## Calculated Young's modulus and band gap of crystals of space group Pmm2

Below are calculated values of Young's modulus and band gap for 9 crystals of space group Pmm2. All calculations used PBEsol in VASP. The calculations do not address whether these crystals can all be made. Some have not been made.

| crystal | Young's modulus (GPa) | band gap (eV) |
|---|---|---|
| YAgTeS | 74.39 | 0.23 |
| PdIrSi2 | 226.47 | 0.00 |
| Al2GaInSb4 | 68.88 | 0.44 |
| Be2Cd4Te5Se | 50.21 | 0.95 |
| NaYSO | 20.13 | 1.91 |
| YAgSO | 96.40 | 0.59 |
| Ga4SbAs3 | 95.34 | 0.00 |
| NiPtSiGe | 158.17 | 0.00 |
| GaIn3P4 | 92.59 | 0.72 |

Most crystals with a larger band gap show a lower Young's modulus. YAgSO departs from the tendency relative to YAgTeS: a larger band gap (0.59 eV against 0.23 eV) with a higher Young's modulus (96.40 GPa against 74.39 GPa). The 3 crystals that contain yttrium have a mean band gap of 0.91 eV. The others average 0.35 eV.